Below you'll find 10 crystals that contain titanium with their formation energy and mean nearest-neighbour distance. These are calculated values. The method was LDA, run in CP2K. Mean atomic mass needs no calculation here. The formula alone gives it.

| crystal | structure | formation energy (eV/atom) | mean atomic mass (u) | mean nearest-neighbour distance (Å) |
|---|---|---|---|---|
| TiSnO4 | P6_3mc | -2.2701 | 38 | 1.80 |
| TiB2 | P6/mmm | -1.1654 | 23 | 1.93 |
| TiGe3O6 | P4/mmm | -1.8345 | 36 | 2.00 |
| Ti4V3N7 | C2/m | -1.9372 | 32 | 2.03 |
| Ti2CO | R-3m | -2.0410 | 31 | 2.09 |
| ZrTi2N3 | C2/m | -2.2132 | 38 | 2.11 |
| Ti3SiC2 | P6_3/mmc | -0.9399 | 33 | 2.17 |
| TiSnN2 | R-3m | -0.7719 | 49 | 2.19 |
| TiSiSe2 | Pmm2 | -0.4895 | 58 | 2.56 |
| TiAl3 | P4/mmm | -0.1943 | 32 | 2.74 |

Crystals with a larger mean nearest-neighbour distance mostly have a higher formation energy as well. It is a tendency, not a strict rule. ZrTi2N3 and TiB2 go against this. ZrTi2N3 has the larger mean nearest-neighbour distance, 2.11 Å against 1.93 Å. Yet its formation energy is lower, -2.2132 eV/atom against -1.1654 eV/atom. Another exception is Ti2CO compared with TiGe3O6. Ti2CO has the larger mean nearest-neighbour distance, at 2.09 Å against 2.00 Å. Its formation energy is nonetheless lower, at -2.0410 eV/atom against -1.8345 eV/atom for TiGe3O6. TiAl3 has the largest mean nearest-neighbour distance in the table, at 2.74 Å. TiSnO4 has the smallest, at 1.80 Å.